## Band gap and effective hole mass of crystals that contain tantalum

Below are the band gap and effective hole mass of 6 crystals that contain tantalum. The values come from PBE calculations done in GPAW with local orbitals, not from measurement. The relaxation of the structures was carried out with PBEsol, before the calculations reported here. No calculation was needed for the mean atomic mass, which is given by the formula.

```
crystal,structure,band gap (eV),hole mass (mₑ),mean atomic mass (u)
TaPb2AsO6,Amm2,0.831,0.35,76.63
TaPb2SbO6,Amm2,0.623,0.47,81.31
TaCu3As2I2,Cc,0.447,0.58,96.90
TaPb2BiO6,Amm2,1.557,0.59,90.03
TaCu3SeS3,R3m,1.800,0.72,68.34
TaPb2PO6,Amm2,1.392,0.87,72.23
```

At the top of the range in band gap sits TaCu3SeS3 with 1.800 eV, and at the bottom TaCu3As2I2 with 0.447 eV. As a rule, the mean atomic mass tends to be lower where the band gap is larger.

Compare TaPb2BiO6 and TaPb2AsO6: TaPb2BiO6 has a larger band gap, 1.557 eV against 0.831 eV, and still its mean atomic mass of 90.03 u is higher than the 76.63 u of TaPb2AsO6. Replacing one element by the one below it in the same group does not move the band gap in a single direction: TaPb2PO6 1.392 eV, TaPb2AsO6 0.831 eV, TaPb2SbO6 0.623 eV, TaPb2BiO6 1.557 eV.